Table of elastic constant C13 and formation energy: crystals of three elements

The table below lists the elastic constant C13 and formation energy of 15 crystals of three elements, as calculated with PET-MAD-S 1.6 in UPET 0.3.1.

| crystal | structure | C13 (GPa) | formation energy (eV/atom) |
|---|---|---|---|
| LiPbN | P4_2/mmc | 49.1 | 0.159 |
| AuSbTe2 | R3m | 33.9 | -0.063 |
| Ti3AlB2 | P6_3/mmc | 80.3 | -0.375 |
| YIn5N6 | P31m | 94.5 | -0.379 |
| Hf2Mo2C3 | R3m | 141.8 | -0.488 |
| Ti2Al3C4 | P6_3/mmc | 66.0 | -0.563 |
| Tl2IBr | P4/mmm | 10.1 | -0.977 |
| BaLiSb | P-6m2 | 10.8 | -1.100 |
| Y3Si2F | P-4m2 | 62.2 | -1.240 |
| Zr3CN | R-3 | 99.2 | -1.262 |
| Li4NF | I4_1/a | 22.1 | -1.350 |
| Hf4CN2 | I-4m2 | 76.2 | -1.484 |
| Sc2GaN3 | P-3m1 | 100.3 | -1.541 |
| Ca2SbF | R-3m | 16.7 | -1.966 |
| YScN2 | P4/mmm | 70.0 | -2.018 |

The elastic constant C13 and the formation energy of these crystals do not appear to be related in any clear way. Looking down the column for formation energy, we find the highest value for LiPbN (0.159 eV/atom) and the lowest for YScN2 (-2.018 eV/atom). Dividing the table into the 3 crystals that contain fluorine and those that do not gives mean formation energy values of -1.519 eV/atom and -0.841 eV/atom respectively.